Below are 7 crystals that contain vanadium. For each, the c-axis phonon-limited resistivity at 300 K and volume per atom are given. The values come from PBEsol calculations in the unnamed code.

| crystal | c-axis phonon-limited resistivity at 300 K (μΩ cm) | volume per atom (Å³) |
|---|---|---|
| VW2 (I4/mmm) | 4.1 | 14.69 |
| V3Mo2 (R-3m) | 11.5 | 13.82 |
| V3W (P4/mmm) | 14.2 | 13.63 |
| VAs (NiAs type) | 30.5 | 14.60 |
| V2GaC (P6_3/mmc) | 32.4 | 11.59 |
| NbVC2 (R-3m) | 32.9 | 9.90 |
| NbVCO (P3m1) | 60.2 | 9.86 |

The highest c-axis phonon-limited resistivity at 300 K belongs to NbVCO, at 60.2 μΩ cm. The lowest c-axis phonon-limited resistivity at 300 K belongs to VW2, at 4.1 μΩ cm. There is a negative tendency. Where the volume per atom is larger, the c-axis phonon-limited resistivity at 300 K is mostly lower. Not every pair fits. For VAs the volume per atom is 14.60 Å³ and the c-axis phonon-limited resistivity at 300 K is 30.5 μΩ cm. For V3Mo2 they are 13.82 Å³ and 11.5 μΩ cm. The c-axis phonon-limited resistivity at 300 K of VAs is higher, although its volume per atom is larger. Of the crystals listed, 3 contain carbon. Mean c-axis phonon-limited resistivity at 300 K: 41.8 μΩ cm. Mean for the remainder: 15.1 μΩ cm. The volume per atom is almost equal for VW2 (14.69 Å³) and VAs (14.60 Å³). The c-axis phonon-limited resistivity at 300 K is not: 4.1 μΩ cm against 30.5 μΩ cm.